Using PBE+D3 in VASP, we obtained the band gaps of 12 crystals of three elements. The table shows them. Before these calculations, all structures had been relaxed with PBE. Mean atomic masses are taken from the formula alone.

| crystal | structure | mean atomic mass (u) | band gap (eV) |
|---|---|---|---|
| BaGeO3 | R32 | 52 | 0.8 |
| AgAsO3 | C2/c | 46 | 0.8 |
| GeSnO4 | P2_1/c | 43 | 0.8 |
| Ga2SbAs | R3m | 84 | 0.0 |
| Cd6HgTe7 | R3m | 126 | 0.2 |
| AlGa2As3 | P3m1 | 65 | 0.5 |
| Cs2SnI6 | Fm-3m | 127 | 0.3 |
| Na7LiSe4 | P-43m | 40 | 2.1 |
| Ga2AgS4 | I4/mmm | 54 | 0.0 |
| InAg6Bi | Pmm2 | 121 | 0.0 |
| Ga3InO6 | R-3 | 42 | 1.8 |
| SiGeO4 | Fmmm | 27 | 3.5 |

The band gap largely runs against the mean atomic mass. Crystals with a higher mean atomic mass mostly show a smaller band gap. Compare Cs2SnI6 with Ga2SbAs. The mean atomic mass of Cs2SnI6 is higher, at 127 u against 84 u. But its band gap is larger, at 0.3 eV against 0.0 eV. On average, the band gap is 1.5 eV for the 5 crystals that contain oxygen. For the rest, it is 0.4 eV.